## Calculated band gap, density and volume per atom of crystals that contain phosphorus

The table below lists the band gap, density and volume per atom of 13 crystals that contain phosphorus, which I calculated with PBE+D3 in SIESTA 5.4.2. The mean atomic mass in the table is not a result of the calculations. It follows directly from the formula.

```
crystal             band gap (eV)  density (g/cm³)  volume per atom (Å³)  mean atomic mass (u)
AlP (wurtzite)                2.0              2.3                  20.9                    29
Al7BP8 (R3m)                  1.0              2.4                  19.7                    28
Mg2PBr (R3m)                  0.5              2.4                  27.4                    40
NaPTeSe (P3m1)                0.2              3.4                  31.7                    65
NaZnP (P4/nmm)                1.2              3.6                  18.3                    40
La2Be3P4 (P-6m2)              0.0              3.6                  21.8                    48
AlGaIn2P4 (P-42m)             1.2              4.0                  23.4                    56
ZnCdP4 (F222)                 0.8              4.1                  20.5                    50
Al2GaInAs3P (Amm2)            0.5              4.2                  24.2                    62
Ga4SbAsP2 (Cm)                0.0              4.7                  23.7                    67
Ga2In2SbP3 (Cmm2)             0.0              4.7                  25.6                    73
In3As2P (P3m1)                0.0              5.2                  28.2                    88
In3As2P (P6_3mc)              0.0              5.2                  28.2                    88
```

Of the crystals in the table, NaPTeSe has the largest volume per atom (31.7 Å³) and NaZnP the smallest (18.3 Å³). As a rough rule, the larger the volume per atom, the higher the mean atomic mass, with some exceptions.

Compare Mg2PBr and AlGaIn2P4. The volume per atom is 27.4 Å³ for Mg2PBr and 23.4 Å³ for AlGaIn2P4, the mean atomic mass 40 u and 56 u. Here the crystal with the larger volume per atom has the lower mean atomic mass, contrary to the trend. Here is another case that does not fit. Compared with Ga2In2SbP3, NaPTeSe has the larger volume per atom, 31.7 Å³ against 25.6 Å³, and still its mean atomic mass is lower: 65 u as opposed to 73 u.

Calculations of this kind leave open whether each of these crystals can be made. A few exist only on paper.